Crystals that contain ruthenium, with calculated maximum zone-centre phonon frequency without LO shift and minimum optical phonon frequency

The table listed the maximum zone-centre phonon frequency without LO shift and minimum optical phonon frequency of 9 crystals that contain ruthenium, calculated with MACE-MPA-0 in MACE. The mean atomic mass listed for each crystal followed from its formula and was not computed.

```
crystal	structure	max. phonon at Γ, no LO shift (cm⁻¹)	min. optical phonon at Γ (cm⁻¹)	mean atomic mass (u)
Ba2NbRuO6	Fm-3m	684	114	56.5
NiRu3	Pmm2	203	110	90.5
Ru5Re3	Pmm2	191	86	133.0
CoIr2RuSi8	P4mm	361	72	64.1
Ru2W2Si7Ge	Pm	356	67	69.9
NbRuO4	P2_1/c	691	52	43.0
NbRuN2	I4_1/amd	438	-121	55.5
RuWMoO8	Cm	841	-249	46.3
ZrRu3N4	Cmmm	448	-352	56.3
```

A higher maximum zone-centre phonon frequency without LO shift mostly went together with a lower mean atomic mass. The tendency did not hold for Ba2NbRuO6 and NbRuN2. With a higher maximum zone-centre phonon frequency without LO shift (684 cm⁻¹ against 438 cm⁻¹), Ba2NbRuO6 nevertheless had the higher mean atomic mass of the two (56.5 u against 55.5 u). A mean maximum zone-centre phonon frequency without LO shift of 739 cm⁻¹ was found for the 3 crystals that contain oxygen, compared with 333 cm⁻¹ for the remainder.

Imaginary frequencies were listed as negative numbers in the phonon table. Where one appeared, the structure was not stable in the form given. The calculations did not settle whether each of these crystals can be made. Some of them exist only on paper.